Using the unnamed code with HSE06, the change in volume per atom, substitution energy, distance to the site's neighbours and density of states near the Fermi level of 7 point defects in crystals that contain copper were calculated, and they are listed in the following table.

```
crystal   crystal structure                      defect  change in volume (%)  substitution energy (eV)  mean distance to neighbours (Å)  DOS within 0.4 eV of the Fermi level (states/eV per atom)
Ca2CuO3                Immm  Li-doped, cell of 30 atoms                  -0.8                      -1.9                            1.969                                                        0.1
CuRh2Si             Heusler  Pd-doped, cell of 32 atoms                   0.4                       0.2                            2.554                                                        0.2
AlCuPt2              P4/mmm  Au-doped, cell of 32 atoms                   1.5                       0.8                            2.763                                                        0.2
BaCu4As2               R-3m  Si-doped, cell of 28 atoms                  -0.2                       1.0                            2.508                                                        0.2
Cu2GeSe3               Imm2   P-doped, cell of 30 atoms                  -1.1                       1.2                            2.242                                                        0.1
La2CuO4              I4/mmm  Se-doped, cell of 35 atoms                   4.4                       5.7                            2.732                                                        0.2
CaCuO2               P4/mmm  Ag-doped, cell of 32 atoms                   0.4                       6.6                            2.619                                                        0.2
```

The change in volume per atom of Se-doped La2CuO4, 4.4 %, is the largest value in the table, and that of P-doped Cu2GeSe3, -1.1 %, is the smallest. As a tendency, the change in volume per atom increases with the distance to the site's neighbours, so crystals with a larger distance to the site's neighbours mostly show a larger change in volume per atom. Au-doped AlCuPt2 goes against this tendency: its distance to the site's neighbours is larger than that of Se-doped La2CuO4 (2.763 Å against 2.732 Å), yet its change in volume per atom is smaller (1.5 % against 4.4 %). The distance to the site's neighbours is almost equal for Au-doped AlCuPt2 and Se-doped La2CuO4, at 2.763 Å and 2.732 Å, while the change in volume per atom differs clearly, at 1.5 % and 4.4 %.